Summary of electron affinity, surface energy, ionisation energy and band gap for films that contain gallium

For 19 films that contain gallium, the electron affinity, surface energy, ionisation energy and band gap were calculated with PBEsol, using GPAW. The results are given in the table below.

| crystal | crystal structure | film | electron affinity (eV) | surface energy (J/m²) | ionisation energy (eV) | band gap (eV) |
|---|---|---|---|---|---|---|
| GaInBi2(11-20) | P3m1 | 9.2 Å | 3.867 | 0.291 | 4.4 | 0.52 |
| GaAlSb2(100) | P-4m2 | 19.6 Å | 4.121 | 0.610 | 4.7 | 0.55 |
| Ga2SbAs(11-20) | R3m | 8.3 Å | 4.007 | 0.556 | 4.8 | 0.75 |
| AlGaInBiSb4(100) | I-4 | 6.4 Å | 4.160 | 0.288 | 4.8 | 0.66 |
| Ga3SbAs2(100) | Imm2 | 8.2 Å | 4.029 | 0.612 | 4.8 | 0.81 |
| NaGaTe2(101) | I4/mcm | 7.8 Å | 3.866 | 0.410 | 5.0 | 1.12 |
| GaAs(110) | zinc blende | 8.0 Å | 4.053 | 0.680 | 5.0 | 0.94 |
| Ga3As2P(100) | I-4m2 | 7.9 Å | 4.013 | 0.773 | 5.0 | 1.00 |
| Al2Ga3InSb6(10-10) | P31m | 6.6 Å | 4.517 | 0.538 | 5.0 | 0.50 |
| Al2Ga3Sb4As(010) | Cm | 4.3 Å | 3.802 | 0.503 | 5.1 | 1.25 |
| Ga2AsP(11-20) | R3m | 8.0 Å | 4.187 | 0.778 | 5.1 | 0.91 |
| AlGaInAs3(11-20) | P3m1 | 8.2 Å | 4.076 | 0.626 | 5.1 | 1.05 |
| Al2GaAs3(010) | Imm2 | 18.1 Å | 4.324 | 0.836 | 5.2 | 0.86 |
| AlGa3SbAs3(010) | Cm | 4.1 Å | 3.735 | 0.543 | 5.2 | 1.49 |
| GaP(11-20) | wurtzite | 5.7 Å | 4.579 | 0.858 | 5.7 | 1.07 |
| AlGaS3(010) | C2/m | 3.6 Å | 4.190 | 0.367 | 5.7 | 1.47 |
| GaAlN2(11-20) | P3m1 | 9.4 Å | 3.539 | 2.300 | 5.9 | 2.37 |
| SrAlGaSe4(100) | P4/nbm | 15.3 Å | 4.125 | 0.261 | 6.0 | 1.92 |
| Ga2O3(0001) | R-3c | 4.5 Å | 3.876 | 1.768 | 6.3 | 2.45 |

In most cases, a larger band gap goes together with a higher ionisation energy. Comparing NaGaTe2(101) with Al2GaAs3(010) shows an exception. The band gap of NaGaTe2(101) is larger (1.12 eV against 0.86 eV), while its ionisation energy is lower (5.0 eV against 5.2 eV).